Calculated degree of spin polarisation near the Fermi level, maximum atomic spin moment and Fermi velocity of crystals of space group P3m1

This table covers 11 crystals of space group P3m1. The columns give degree of spin polarisation near the Fermi level, maximum atomic spin moment and Fermi velocity, calculated with r2SCAN in the unnamed code. The crystal structures were relaxed beforehand with PBEsol, a different method.

| crystal | degree of spin polarisation (%) | max. spin moment of an atom (μB) | mean Fermi velocity (×10⁵ m/s) |
|---|---|---|---|
| CoCu2Ag | 41.4 | 2.0 | 5.7 |
| CoCuAg | 55.1 | 2.0 | 4.9 |
| FeNiCu | 53.4 | 2.8 | 4.4 |
| CoCu2Ru | 16.7 | 1.9 | 4.3 |
| TaCo2Cu | 36.4 | 2.0 | 3.6 |
| CoNiPd | 71.8 | 2.1 | 3.5 |
| TiCo2Cu | 28.1 | 1.9 | 3.4 |
| Co2CuW | 44.2 | 2.0 | 3.1 |
| FeCoNi | 72.1 | 2.8 | 3.1 |
| ZrCrCN | 51.8 | 2.0 | 2.9 |
| GaCuO2 | 51.9 | 0.2 | 1.5 |

Crystals with a larger maximum atomic spin moment mostly have a higher degree of spin polarisation near the Fermi level as well. Compare TaCo2Cu and GaCuO2. For TaCo2Cu, the maximum atomic spin moment is 2.0 μB, for GaCuO2 it is 0.2 μB. So the maximum atomic spin moment of TaCo2Cu is larger. But the degree of spin polarisation near the Fermi level of TaCo2Cu, 36.4 %, is lower than that of GaCuO2, 51.9 %. The degree of spin polarisation near the Fermi level is highest for FeCoNi (72.1 %) and lowest for CoCu2Ru (16.7 %). The crystals that contain nickel number 3. Their degree of spin polarisation near the Fermi level is 65.8 % on average, against 40.7 % for the others.